**Calculated elastic constant C13, elastic constant C33 and formation energy of crystals of space group P4/mmm that contain oxygen**

For 11 crystals of space group P4/mmm that contain oxygen, we calculated the elastic constant C13, elastic constant C33 and formation energy with MACE-MPA-0, using MACE, and collect the results in the following table.

| crystal | C13 (GPa) | C33 (GPa) | formation energy (eV/atom) |
|---|---|---|---|
| InSb2BrO4 | 26.1 | 68.44 | -1.4802 |
| Ba3CaSb2O | 13.4 | 105.44 | -1.1905 |
| YPbPO | 54.2 | 169.82 | -1.2880 |
| Zn3CdO4 | 129.5 | 228.36 | -1.3044 |
| MgZn3O4 | 139.3 | 238.44 | -1.7840 |
| ScPb2AsO6 | 81.5 | 243.21 | -1.7961 |
| RbLaRu2O6 | 139.6 | 286.16 | -1.8104 |
| LaTi2AuO6 | 152.3 | 287.27 | -2.7299 |
| HfTaPb2O6 | 104.5 | 294.63 | -2.4689 |
| HfTiPb2O6 | 108.7 | 300.10 | -2.5621 |
| SrCaZr2O6 | 77.8 | 321.96 | -3.2876 |

The formation energy is highest for Ba3CaSb2O (-1.1905 eV/atom) and lowest for SrCaZr2O6 (-3.2876 eV/atom). Looking down the table, one sees that the elastic constant C33 mostly runs opposite to the formation energy: crystals with a higher formation energy usually have a lower elastic constant C33. A comparison of YPbPO with InSb2BrO4 runs against this tendency: YPbPO has a higher formation energy (-1.2880 eV/atom against -1.4802 eV/atom), and yet its elastic constant C33, 169.82 GPa, is higher than the 68.44 GPa of InSb2BrO4.